Elemental crystals: density and volume per atom

Below are density and volume per atom of 11 elemental crystals. All values were calculated with PBEsol+D3(BJ)+ATM using GPAW 26.7.0.

| crystal | density (g/cm³) | volume per atom (Å³) |
|---|---|---|
| Sb (Pm-3m) | 7.3 | 27.72 |
| Ga (Cmcm) | 6.0 | 19.24 |
| Ti (P6/mmm) | 5.0 | 15.74 |
| Au (hcp) | 19.4 | 16.88 |
| Au (Cmcm) | 19.3 | 16.93 |
| Sb (R-3m) | 7.1 | 28.51 |
| Pb (fcc) | 12.1 | 28.49 |
| Hf (P6/mmm) | 14.2 | 20.83 |
| Cu (P6_3/mmc) | 9.5 | 11.13 |
| Sb (I4/mmm) | 8.1 | 25.06 |
| Al (P6_3/mmc) | 2.9 | 15.66 |

Au (hcp) has the highest density in the table, 19.4 g/cm³, and Al the lowest, 2.9 g/cm³. Knowing the density of an entry says little about its volume per atom in this table. Density equals the mean atomic mass divided by the volume per atom. With the mass in u and the volume in Å³, multiplying by 1.6605 gives g/cm³.